Below are surface energy and density of states near the Fermi level for 11 films with (0001) faces. All numbers come from PBEsol calculations run in GPAW.

```
crystal        crystal structure    film  surface energy (J/m²)  DOS within 0.2 eV of the Fermi level (states/eV per atom)
Co(0001)                     hcp  13.9 Å                   3.24                                                      0.868
Co3Mo(0001)             P6_3/mmc   6.0 Å                   3.03                                                      1.044
Rh3W(0001)              P6_3/mmc   6.5 Å                   2.78                                                      1.371
Ti(0001)                  P6/mmm  10.3 Å                   2.69                                                      1.332
VSi2(0001)                P6_222  10.5 Å                   2.39                                                      0.895
Pd(0001)                P6_3/mmc  15.8 Å                   1.63                                                      2.236
Ga(0001)                    R-3m  18.4 Å                   0.80                                                      0.414
Mo2As2O(0001)               R-3m  18.9 Å                   0.72                                                      0.833
Ge(0001)                     hcp  10.0 Å                   0.51                                                      0.478
Li2AgP(0001)            P6_3/mmc  11.4 Å                   0.49                                                      0.087
InCu3O2(0001)               R-3m  16.2 Å                   0.30                                                      0.045
```

Between InCu3O2(0001) (0.045 states/eV per atom) and Pd(0001) (2.236 states/eV per atom) lies the whole spread of density of states near the Fermi level in this table. A higher density of states near the Fermi level tends to come with a higher surface energy in this set. Compare Pd(0001) with Co(0001). The density of states near the Fermi level of Pd(0001) is 2.236 states/eV per atom, that of Co(0001) 0.868 states/eV per atom, and yet the surface energy of Pd(0001) (1.63 J/m²) is lower than that of Co(0001) (3.24 J/m²).